### Work function, band gap and energy above the bulk of sheets that contain sulfur

This table summarises the work function, band gap and energy above the bulk of 8 sheets that contain sulfur. The values are not measured but were calculated with rVV10 in the unnamed code.

| crystal | form | work function (eV) | band gap (eV) | energy above the bulk (J/m²) |
|---|---|---|---|---|
| ZrSnS4 | 5 layers | 6.5 | 0.00 | 0.381 |
| NbS2 | 4 layers | 6.2 | 0.00 | 0.460 |
| TiSeS | 5 layers | 5.6 | 0.00 | 0.447 |
| Nb2PdSe2S4 | single layer | 5.5 | 0.00 | 0.446 |
| Ta3NbS8 | 2 layers | 5.3 | 0.00 | 0.479 |
| TaS2 | 5 layers | 5.2 | 0.00 | 0.492 |
| Hf3TaSe6S2 | single layer | 5.1 | 0.00 | 0.414 |
| CoC2S2N2 | 2 layers | 4.9 | 0.00 | 0.320 |

The energy above the bulk and the work function show no discernible correlation here.